**Calculated mean nearest-neighbour distance and band gap of crystals that contain oxygen**

Calculations with PBE, carried out in the unnamed code, gave the mean nearest-neighbour distance and band gap of 10 crystals that contain oxygen shown in the table. The mean atomic mass in the table was obtained from the chemical formula and was not a result of the calculations.

```
crystal               mean atomic mass (u)  mean nearest-neighbour distance (Å)  band gap (eV)
Ba2HfTiO6 (Amm2)                     59.70                                2.136           2.92
Ba2HfTiO6 (P4mm)                     59.70                                2.151           2.49
Ba2YCu3O8 (P4/mmm)                   48.73                                2.127           0.00
Ca2ZrNbO6 (I4/m)                     36.03                                2.127           0.00
Mn2GeO4 (spinel)                     35.21                                1.925           0.00
Ca3Cu2Cl2O4 (I4/mmm)                 34.75                                2.256           0.00
CsS2O6 (Fd-3m)                       32.56                                1.900           0.00
MgCo2O3 (P3m1)                       31.69                                1.962           0.00
SiO2 (C2)                            20.03                                1.627           5.65
SiO2 (fluorite)                      20.03                                1.984           1.78
```

- Of the crystals in the table, Ca3Cu2Cl2O4 had the largest mean nearest-neighbour distance (2.256 Å) and SiO2 (C2) the smallest mean nearest-neighbour distance (1.627 Å).
- A tendency was seen for the mean nearest-neighbour distance to be larger in crystals with a higher mean atomic mass.
- An exception was Ba2YCu3O8, whose mean atomic mass of 48.73 u exceeded the 34.75 u of Ca3Cu2Cl2O4, while its mean nearest-neighbour distance of 2.127 Å was smaller than the 2.256 Å of Ca3Cu2Cl2O4.